Below are 10 crystals that contain oxygen. For each one the table gives the density and minimum direct gap, as calculated with r2SCAN+D4 in VASP.

```
crystal  structure  density (g/cm³)  minimum direct gap (eV)
Bi2SeO2     I4/mmm             9.57                     1.83
LiBiO3         R-3             7.18                     1.89
InHO2       Pmn2_1             6.16                     2.60
La2SO2       P-3m1             5.78                     3.61
Sb2O3        Fd-3m             5.68                     3.67
MgZnO2        R-3m             5.36                     3.76
AlSbO4         I-4             3.21                     3.95
La2O3        P-3m1             6.66                     4.36
P2O3         Fd-3m             2.21                     4.61
LiBO2        I-42d             2.92                     8.20
```

The highest density in the table belongs to Bi2SeO2 (9.57 g/cm³). The lowest density belongs to P2O3 (2.21 g/cm³). Crystals with a higher density tend to have a smaller minimum direct gap, though there are exceptions. Counterexample: La2O3, density 6.66 g/cm³, minimum direct gap 4.36 eV, against Sb2O3, density 5.68 g/cm³, minimum direct gap 3.67 eV. The density is higher for La2O3, the minimum direct gap larger.